# Films with (11-20) faces, with calculated density of states near the Fermi level and work function

This page collects calculated values of density of states near the Fermi level and work function for 15 films with (11-20) faces. All calculations were carried out in VASP with r2SCAN+rVV10. The crystal structures used here had previously been relaxed with PBE.

```
crystal,crystal structure,film,DOS within 0.2 eV of the Fermi level (states/eV per atom),work function (eV)
TiS(11-20),WC type,4.9 Å,0.9,3.9
CrN(11-20),WC type,6.7 Å,0.9,4.6
MgRuN2(11-20),R3m,4.9 Å,0.8,4.1
ZrNbN2(11-20),P-6m2,4.6 Å,0.7,3.9
LuYC(11-20),–,"7 Å, Lu at the surface",0.7,3.0
TiAs(11-20),P6_3/mmc,3.6 Å,0.7,4.9
Al3Ni(11-20),R-3m,4.3 Å,0.6,4.5
CoPtO2(11-20),R-3m,4.3 Å,0.6,4.8
TiMoN2(11-20),P-6m2,8.6 Å,0.5,4.2
Pd2BiSb(11-20),P-6m2,10.5 Å,0.5,4.6
Zr2Hf2N3(11-20),R3m,8.0 Å,0.5,3.5
WN(11-20),WC type,8.6 Å,0.5,4.6
Zr2CS(11-20),P6_3/mmc,5.1 Å,0.4,3.4
SrAu2(11-20),P6/mmm,12.0 Å,0.3,3.6
NbSiC2(11-20),R3m,4.8 Å,0.2,4.3
```

Comparing the density of states near the Fermi level with the work function across the table reveals no consistent pattern. The work function is largest for TiAs(11-20) and smallest for LuYC(11-20), with values of 4.9 eV and 3.0 eV respectively. The 3 crystals that contain carbon have a mean work function of 3.6 eV, compared with 4.3 eV for the others.